The effective hole mass, band gap and maximum zone-centre phonon frequency without LO shift of crystals of space group P6_3mc

We calculated the effective hole mass, band gap and maximum zone-centre phonon frequency without LO shift for 7 crystals of space group P6_3mc with PBE in GPAW 26.7.0. The results are given in the table.

| crystal | hole mass (mₑ) | band gap (eV) | max. phonon at Γ, no LO shift (cm⁻¹) |
|---|---|---|---|
| ZnHgS2 | 0.18 | 0.42 | 317.24 |
| VGaC2 | 0.53 | 0.46 | 856.58 |
| Zn3Te2Se | 0.20 | 0.56 | 220.09 |
| NbAlC2 | 0.75 | 0.57 | 827.95 |
| TaGaC2 | 3.15 | 0.63 | 823.13 |
| ZnS | 0.40 | 2.04 | 326.85 |
| MgTe | 0.46 | 2.36 | 269.30 |

The table showed a tendency for the maximum zone-centre phonon frequency without LO shift to be higher in crystals whose effective hole mass was larger. One exception was TaGaC2. Its effective hole mass of 3.15 mₑ was larger than the 0.53 mₑ of VGaC2, but its maximum zone-centre phonon frequency without LO shift of 823.13 cm⁻¹ was lower than the 856.58 cm⁻¹ of VGaC2.